The entries in the table are the net spin moments per atom of 13 crystals of two elements, computed with PBEsol in GPAW 26.7.0. No calculation enters the mean atomic mass. It follows from the formula of each crystal.

```
crystal	structure	mean atomic mass (u)	net moment per atom (μB)
Fe5Ni	C2/m	56	2.16
GaFe3	Cu3Au type	59	1.72
FePd	P4/mmm	81	1.62
Fe3Ge	Fm-3m	60	1.29
CoNi2	P-3m1	59	1.00
FeRu	Fd-3m	78	0.77
CoCu	CsCl type	61	0.73
CoPt4	I4/m	168	0.58
Li7Mo	Fm-3m	18	0.41
Ni2Cu	I4/mmm	60	0.32
CoMo	WC type	77	0.20
Ag3Ir	Pmm2	129	0.04
CuF2	rutile	34	0.00
```

Of the crystals listed, Fe5Ni has the largest net spin moment per atom, 2.16 μB, and CuF2 the smallest, 0.00 μB. No clear trend links the net spin moment per atom to the mean atomic mass among the entries listed. The mean net spin moment per atom is 1.51 μB for the 5 crystals that contain iron and 0.41 μB for all other crystals in the table.